Ionisation energy and band gap for a set of sheets that contain sulfur

Calculations with HSE06 in VASP 6.6.1 gave the ionisation energy and band gap of 16 sheets that contain sulfur, which are listed in the table. Relaxed structures were taken from prior r2SCAN calculations.

| crystal | ionisation energy (eV) | band gap (eV) |
|---|---|---|
| PtS2 | 7.0 | 2.673 |
| TiSeS | 6.9 | 1.440 |
| ZrS3 | 6.6 | 2.074 |
| ZrHfSn2S8 | 7.2 | 2.160 |
| Hf3SnSe2S6 | 6.8 | 0.896 |
| CrAsS4 | 6.8 | 1.652 |
| HfPt2SnS8 | 6.9 | 1.950 |
| Ge2Bi2S5 | 6.1 | 1.175 |
| GeSnSe2S2 | 6.5 | 1.162 |
| W2MoS6 | 6.2 | 2.124 |
| Cr2AsPS8 | 6.7 | 1.770 |
| Zr2HfTiS8 | 6.9 | 1.657 |
| ZrHf2TiS8 | 6.8 | 1.660 |
| PtSnSe2S2 | 6.7 | 2.105 |
| Mo2TeSe2S | 5.7 | 1.871 |
| TiSnS4 | 7.0 | 0.916 |

No clear connection between the band gap and the ionisation energy appeared in these data.